This table gives calculated Young's modulus and elastic constant C13 for 10 elemental crystals. The calculations used PET-OMAD-S and were run in UPET 0.3.1.

| crystal | Young's modulus (GPa) | C13 (GPa) |
|---|---|---|
| Sb (P6/mmm) | 41 | 23.4 |
| Bi (R-3m) | 38 | 25.8 |
| Sn (R-3) | 51 | 26.9 |
| Be (hcp) | 292 | 32.0 |
| Sc (hcp) | 64 | 32.8 |
| Ge (R-3) | 91 | 33.8 |
| Ti (P6/mmm) | 133 | 45.1 |
| C (I4/mmm) | 925 | 49.1 |
| Si (I4/mmm) | 93 | 52.7 |
| Ti (hcp) | 125 | 69.0 |

Of the crystals listed, Ti (hcp) has the highest elastic constant C13, at 69.0 GPa, and Sb has the lowest, at 23.4 GPa. In most cases, a crystal with a higher elastic constant C13 than another also has the higher Young's modulus of the two. The tendency does not hold for Si and Be: Si has the higher elastic constant C13 of the two, 52.7 GPa against 32.0 GPa, but its Young's modulus, 93 GPa, is lower than that of Be, 292 GPa.